**Distance to the site's neighbours and change in volume per atom of point defects in crystals that contain nitrogen**

We ran PET-OMat-S calculations in UPET for 10 point defects in crystals that contain nitrogen. The table gives the resulting distance to the site's neighbours and change in volume per atom for each of them.

```
crystal     crystal structure                      defect  mean distance to neighbours (Å)  change in volume (%)
NbN                 NiAs type  Pb-doped, cell of 36 atoms                            2.440                 2.347
HfTaCr4N6                P3m1                      25% Ru                            2.283                 2.240
Hf2SN2                  P-3m1                       25% C                            2.143                 1.664
CaPdBN                 P4/nmm  Ba-doped, cell of 64 atoms                            2.798                 1.416
Si3N4                   I-43d   C-doped, cell of 28 atoms                            1.822                 1.151
WMoN2                    P3m1                     6.25% B                            2.199                 0.723
V3Al3N8                   P-6                     6.25% C                            1.910                 0.722
Ge3N4                   I-43d                     3.12% C                            1.905                 0.469
Al2Ga4P3N3                 Cm                     16.7% C                            2.041                 0.344
B2PN                    P-4m2   C-doped, cell of 32 atoms                            1.691                 0.012
```

Looking at the distance to the site's neighbours column, the values range from 1.691 Å for C-doped B2PN up to 2.798 Å for Ba-doped CaPdBN. Crystals with a larger distance to the site's neighbours mostly have a larger change in volume per atom as well. An exception: Al2Ga4P3N3 with 16.7% C has a distance to the site's neighbours of 2.041 Å and C-doped Si3N4 one of 1.822 Å, so the distance to the site's neighbours of Al2Ga4P3N3 with 16.7% C is larger. Even so, the change in volume per atom of Al2Ga4P3N3 with 16.7% C (0.344 %) is smaller than that of C-doped Si3N4 (1.151 %).